### Indium vacancies and their calculated defect formation energy and maximum gap near the Fermi level

The entries in the table are the defect formation energy and maximum gap near the Fermi level of 11 indium vacancies, computed with PBEsol in SIESTA.

| crystal | crystal structure | defect | defect formation energy (eV) | max. gap near the Fermi level (eV) |
|---|---|---|---|---|
| InBr | Cmcm | In vacancy, cell of 23 atoms | -0.945 | 1.060 |
| InAlSb2 | Pmn2_1 | In vacancy, cell of 31 atoms | 2.080 | 0.359 |
| Al2InSb3 | I-4m2 | In vacancy, cell of 29 atoms | 2.213 | 0.711 |
| In5SbP4 | I-4 | In vacancy (next to 4 P), cell of 29 atoms | 4.072 | 0.429 |
| AlIn4P5 | Cm | In vacancy (site 4 of 4), cell of 29 atoms | 4.170 | 1.101 |
| ScInN2 | R-3m | In vacancy, cell of 27 atoms | 4.748 | 2.003 |
| Sc5In2N7 | C2/m | In vacancy, cell of 27 atoms | 4.780 | 1.022 |
| Sc2InN3 | P2_1/m | In vacancy, cell of 23 atoms | 5.017 | 1.373 |
| ZnAlInO4 | Imma | In vacancy, cell of 27 atoms | 7.944 | 2.034 |
| AlInO3 | R3c | In vacancy, cell of 39 atoms | 8.220 | 2.261 |
| ScInO3 | R32 | In vacancy, cell of 39 atoms | 8.290 | 2.687 |

As a rule, though not always, a crystal with a larger maximum gap near the Fermi level also has a higher defect formation energy. The In vacancy in InBr and the In vacancy in In5SbP4 show that the rule can fail. The maximum gap near the Fermi level is larger for the In vacancy in InBr (1.060 eV) than for the In vacancy in In5SbP4 (0.429 eV), whereas the defect formation energy is lower for the In vacancy in InBr (-0.945 eV) than for the In vacancy in In5SbP4 (4.072 eV). If we separate the 3 crystals that contain oxygen from the others, their mean maximum gap near the Fermi level is 2.327 eV against 1.007 eV. The largest maximum gap near the Fermi level in the table belongs to the In vacancy in ScInO3 (2.687 eV), the smallest to the In vacancy in InAlSb2 (0.359 eV).